Here are the calculated mean nearest-neighbour distance, shear modulus, band gap and transverse speed of sound for 15 crystals that contain selenium, obtained with PBEsol in GPAW.

| crystal | structure | mean nearest-neighbour distance (Å) | shear modulus (GPa) | band gap (eV) | transverse speed of sound (km/s) |
|---|---|---|---|---|---|
| Zn2TeSe | Pmc2_1 | 2.4889 | 25.68 | 1.07 | 2.14 |
| ZnCd2Te2Se | P3m1 | 2.6389 | 15.57 | 0.34 | 1.64 |
| AlGaTl2Se4 | I-42m | 2.6175 | 16.95 | 0.25 | 1.58 |
| Ge4Se3S | P4/mmm | 2.7169 | 50.80 | 0.00 | 3.02 |
| Li4SeS | R-3m | 2.4926 | 29.17 | 2.84 | 3.55 |
| Ba3SeO2 | P-3m1 | 2.8750 | 29.44 | 1.31 | 2.26 |
| FeSeS | P2/m | 2.2603 | 112.69 | 0.44 | 4.23 |
| Cs2GaInSe4 | I-42m | 2.7331 | 11.60 | 1.88 | 1.51 |
| Zn2HgSe2S | I-4m2 | 2.4320 | 23.31 | 0.41 | 1.94 |
| SnPb2SeS2 | I4/mmm | 2.9213 | 30.57 | 0.00 | 2.05 |
| Mg3ZnSe4 | P-43m | 2.5004 | 17.21 | 2.09 | 2.14 |
| ZrSe | NiAs type | 2.7212 | 82.02 | 0.00 | 3.34 |
| Al2CuAuSe4 | I-4 | 2.4291 | 22.07 | 0.53 | 1.95 |
| AlInTl2Se4 | I-42m | 2.6674 | 15.35 | 0.38 | 1.49 |
| Cd2SeS | I-42d | 2.5490 | 16.67 | 0.72 | 1.77 |

FeSeS has the highest transverse speed of sound in the table (4.23 km/s). The lowest transverse speed of sound belongs to AlInTl2Se4 (1.49 km/s). In most cases, the crystal with the higher transverse speed of sound also has the higher shear modulus. Not every pair follows the tendency. Li4SeS has a higher transverse speed of sound than Ge4Se3S (3.55 km/s against 3.02 km/s), yet its shear modulus of 29.17 GPa is lower than the 50.80 GPa of Ge4Se3S. Split the table by whether the crystals contain aluminium: the 3 that do average 1.67 km/s in transverse speed of sound, the others 2.47 km/s.